The table below lists the surface energy, band gap and mean nearest-neighbour distance of 16 films with (11-20) faces, as calculated with r2SCAN in VASP.

```
crystal             crystal structure   film  surface energy (J/m²)  band gap (eV)  mean nearest-neighbour distance (Å)
YB2(11-20)                     P6/mmm  8.2 Å                   2.10            0.0                               2.0478
IrRu(11-20)                      R-3m  4.0 Å                   3.03            0.0                               2.5202
AlCu(11-20)                   WC type  5.5 Å                   1.28            0.0                               2.4689
TaMoC2(11-20)                   P-6m2  4.4 Å                   3.17            0.0                               2.0872
Ta2C(11-20)                 CdI2 type  7.7 Å                   3.69            0.0                               2.1248
TaNbC2(11-20)                    R-3m  6.3 Å                   3.32            0.0                               2.1105
Al2Cu(11-20)                CdI2 type  5.7 Å                   1.16            0.0                               2.4654
Al4CuRu(11-20)                   R-3m  4.1 Å                   1.49            0.0                               2.4298
Al2AsP(11-20)                     R3m  5.9 Å                   1.00            0.6                               2.3596
MgPbTeSe(11-20)                   R3m  6.4 Å                   0.50            1.0                               2.7333
AlIn2Sb3(11-20)                  P3m1  9.1 Å                   0.47            1.1                               2.7440
Ga3In2SbAs4(11-20)                R3m  8.4 Å                   0.54            1.3                               2.4972
Ga2SbAs(11-20)                   P3m1  4.2 Å                   0.43            1.8                               2.4482
NaLuS2(11-20)                    R-3m  7.7 Å                   0.93            3.0                               2.6194
MgZnTe2(11-20)                   P3m1  4.4 Å                   0.27            3.4                               2.6146
YAlO3(11-20)                     R-3c  5.3 Å                   1.41            4.6                               1.9111
```

- Looking at the surface energy column, Ta2C(11-20) stands at the top with 3.69 J/m², whereas MgZnTe2(11-20), at 0.27 J/m², has the lowest surface energy of the table.
- In general, a larger band gap goes along with a lower surface energy in these crystals, with some exceptions.
- The comparison between YAlO3(11-20) and MgPbTeSe(11-20) departs from this pattern, since YAlO3(11-20) has the larger band gap, 4.6 eV against 1.0 eV, while its surface energy is higher, 1.41 J/m² against 0.50 J/m².
- The 3 crystals that contain carbon have a mean surface energy of 3.39 J/m², while the remaining crystals average 1.12 J/m².